For 7 crystals of three elements I calculated the elastic constant C11, volume per atom and Poisson's ratio with PET-MAD-S 1.6, running the calculations in UPET 0.3.1. The results are in the table that follows.

```
crystal            C11 (GPa)  volume per atom (Å³)  Poisson's ratio
MoSi3C4 (P3m1)        396.04                10.943             0.25
WSiC2 (P-4m2)         361.14                11.594             0.35
ZrHf3N4 (I4/mmm)      520.12                11.760             0.26
TiTaRu2 (Heusler)     271.40                15.255             0.29
InCuAu2 (Heusler)     117.58                16.940             0.47
LiAl2Cu (P-3m1)       142.60                18.767             0.18
Mg2PI (P3m1)           97.34                25.168             0.31
```

The highest elastic constant C11 in the table belongs to ZrHf3N4, at 520.12 GPa, and the lowest to Mg2PI, at 97.34 GPa. As a tendency, the elastic constant C11 falls as the volume per atom rises in this table. Compare ZrHf3N4 with MoSi3C4. Although ZrHf3N4 has the larger volume per atom, 11.760 Å³ against 10.943 Å³, its elastic constant C11 of 520.12 GPa is higher than that of MoSi3C4, 396.04 GPa.